Each row of the table is one of 8 crystals of two elements, and the columns give the formation energy, shear modulus and elastic constant C11. All values come from calculations with LDA, run in SIESTA.

```json
[
  {"crystal": "WO3 (P4/nmm)", "formation energy (eV/atom)": -2.540, "shear modulus (GPa)": 104.6, "C11 (GPa)": 360.83},
  {"crystal": "SnO (P4/nmm)", "formation energy (eV/atom)": -1.514, "shear modulus (GPa)": 28.5, "C11 (GPa)": 101.38},
  {"crystal": "WS2 (CdI2 type)", "formation energy (eV/atom)": -0.814, "shear modulus (GPa)": 46.3, "C11 (GPa)": 219.75},
  {"crystal": "ZrRu (CsCl type)", "formation energy (eV/atom)": -0.663, "shear modulus (GPa)": 89.4, "C11 (GPa)": 377.88},
  {"crystal": "GeS (rock salt)", "formation energy (eV/atom)": -0.437, "shear modulus (GPa)": 57.2, "C11 (GPa)": 216.42},
  {"crystal": "AlAg (R-3m)", "formation energy (eV/atom)": -0.103, "shear modulus (GPa)": 33.0, "C11 (GPa)": 155.55},
  {"crystal": "PtPb2 (fluorite)", "formation energy (eV/atom)": -0.096, "shear modulus (GPa)": 15.7, "C11 (GPa)": 131.18},
  {"crystal": "Zn2Si (antifluorite)", "formation energy (eV/atom)": 0.204, "shear modulus (GPa)": 24.4, "C11 (GPa)": 118.31}
]
```

The formation energy ranges from -2.540 eV/atom for WO3 to 0.204 eV/atom for Zn2Si. As a general tendency, the shear modulus is lower where the formation energy is higher. Not every pair follows the trend. GeS, whose formation energy is higher than that of SnO (-0.437 eV/atom versus -1.514 eV/atom), has a shear modulus of 57.2 GPa, which is higher than the 28.5 GPa found for SnO.